Here the calculated degree of spin polarisation near the Fermi level, density of states near the Fermi level and net spin moment per atom are shown for 15 crystals that contain palladium. The values come from LDA calculations carried out in FLEUR. The calculations start from structures that were relaxed earlier with PBEsol.

| crystal | structure | degree of spin polarisation (%) | DOS within 0.2 eV of the Fermi level (states/eV per atom) | net moment per atom (μB) |
|---|---|---|---|---|
| Fe5Pd4Pt | P4/mmm | 49.62 | 0.7 | 1.582 |
| Fe2CoPd | Cmmm | 43.19 | 0.8 | 1.805 |
| MnFePd3Pt3 | P2/m | 4.21 | 0.8 | 1.054 |
| FeCoCuPd | Pmmm | 60.20 | 0.9 | 1.195 |
| Co2Pd | CdI2 type | 57.55 | 0.9 | 1.204 |
| FePd3 | Cu3Au type | 46.49 | 1.0 | 1.033 |
| Co3Pd2 | R-3m | 66.98 | 1.0 | 1.165 |
| CoNiPd2 | Pmm2 | 70.71 | 1.1 | 0.786 |
| Fe3PdN | Pm-3m | 34.20 | 1.2 | 1.448 |
| Co3PdB2 | Fmm2 | 52.41 | 1.2 | 0.368 |
| CoPdPtRu | Pmmm | 12.52 | 1.6 | 0.468 |
| Ni6PdPt | P4/mmm | 62.00 | 1.7 | 0.573 |
| Ni2Pd | P-3m1 | 75.02 | 1.7 | 0.544 |
| Ni2Pd | P6_3/mmc | 66.94 | 2.0 | 0.454 |
| LiDyPd4 | F-43m | 80.51 | 3.1 | 0.792 |

Looking at the net spin moment per atom column, Fe2CoPd comes out on top with 1.805 μB and Co3PdB2 at the bottom with 0.368 μB. In this table, a larger net spin moment per atom mostly goes along with a lower density of states near the Fermi level.

Co3PdB2 and LiDyPd4 are one counterexample. The net spin moment per atom of LiDyPd4 (0.792 μB) is larger than that of Co3PdB2 (0.368 μB), but the density of states near the Fermi level of LiDyPd4 (3.1 states/eV per atom) is higher than that of Co3PdB2 (1.2 states/eV per atom). The 6 crystals that contain iron have a mean net spin moment per atom of 1.353 μB, against 0.706 μB for the rest.